Calculated values of formation energy and mean nearest-neighbour distance for crystals that contain indium

The following table reports calculated formation energy and mean nearest-neighbour distance for 13 crystals that contain indium, obtained with AM05 in VASP. Unlike the other columns, the mean atomic mass does not result from the calculations and is obtained from the formula alone.

<table>
<tr><th>crystal</th><th>structure</th><th>formation energy (eV/atom)</th><th>mean nearest-neighbour distance (Å)</th><th>mean atomic mass (u)</th></tr>
<tr><td>Li4GaIn2As</td><td>R-3m</td><td>-0.3040</td><td>2.732</td><td>50.26</td></tr>
<tr><td>V2In</td><td>I4/mmm</td><td>0.0133</td><td>2.605</td><td>72.23</td></tr>
<tr><td>AlInFe6C2</td><td>Fm-3m</td><td>-0.1211</td><td>2.036</td><td>50.09</td></tr>
<tr><td>In2Ni3Ag</td><td>P6/mmm</td><td>0.0387</td><td>2.584</td><td>85.60</td></tr>
<tr><td>In12FeOs3</td><td>Amm2</td><td>0.0314</td><td>2.637</td><td>125.27</td></tr>
<tr><td>Ga4In</td><td>P4/nbm</td><td>0.0587</td><td>2.697</td><td>78.74</td></tr>
<tr><td>Al2InSb2As</td><td>P3m1</td><td>-0.1074</td><td>2.634</td><td>81.20</td></tr>
<tr><td>InAuSe2</td><td>P3m1</td><td>-0.2317</td><td>2.578</td><td>117.43</td></tr>
<tr><td>In7Au4Sb</td><td>P-43m</td><td>-0.2165</td><td>2.838</td><td>142.78</td></tr>
<tr><td>AlInSe2</td><td>Pmn2_1</td><td>-0.5132</td><td>2.496</td><td>74.94</td></tr>
<tr><td>In2Ni3Au</td><td>P6/mmm</td><td>-0.0384</td><td>2.576</td><td>100.45</td></tr>
<tr><td>In4Cu7Pd</td><td>P-3m1</td><td>-0.0479</td><td>2.614</td><td>84.21</td></tr>
<tr><td>BaIn2</td><td>Imma</td><td>-0.5149</td><td>3.154</td><td>122.32</td></tr>
</table>

The mean nearest-neighbour distance does not follow the formation energy in any clear way across the table. With a formation energy of 0.0587 eV/atom, Ga4In stands at the upper end of the range, while BaIn2, at -0.5149 eV/atom, marks the lower end.